Computed volume per atom, elastic constant C44 and density of states near the Fermi level for crystals that contain niobium

Calculations with PBEsol, carried out in the unnamed code, provide the volume per atom, elastic constant C44 and density of states near the Fermi level of the 6 crystals that contain niobium listed in the table below. The mean atomic mass requires no calculation. It is obtained from the formula of each crystal.

| crystal | volume per atom (Å³) | C44 (GPa) | mean atomic mass (u) | DOS within 0.2 eV of the Fermi level (states/eV per atom) |
|---|---|---|---|---|
| ZrNb2MoN4 (P-6m2) | 10.57 | 138.47 | 53.63 | 0.38 |
| HfNbV2N4 (P4/mmm) | 9.90 | 109.24 | 53.66 | 0.73 |
| NbRuMo2 (F-43m) | 15.35 | 96.57 | 96.47 | 0.97 |
| NbRu3Si2 (P4/mmm) | 13.31 | 86.33 | 75.38 | 0.54 |
| NbPt3 (P6_3/mmc) | 15.39 | 75.34 | 169.54 | 0.64 |
| Nb7Mo (I4/mmm) | 17.18 | 15.35 | 93.29 | 1.27 |

As a general tendency, rather than a rule, the crystals with a larger volume per atom are those with a lower elastic constant C44. ZrNb2MoN4 departs from this tendency: its volume per atom is larger than that of HfNbV2N4 (10.57 Å³ against 9.90 Å³), yet its elastic constant C44 is higher (138.47 GPa against 109.24 GPa). The highest elastic constant C44 in the table belongs to ZrNb2MoN4, at 138.47 GPa, while the lowest is that of Nb7Mo, at 15.35 GPa.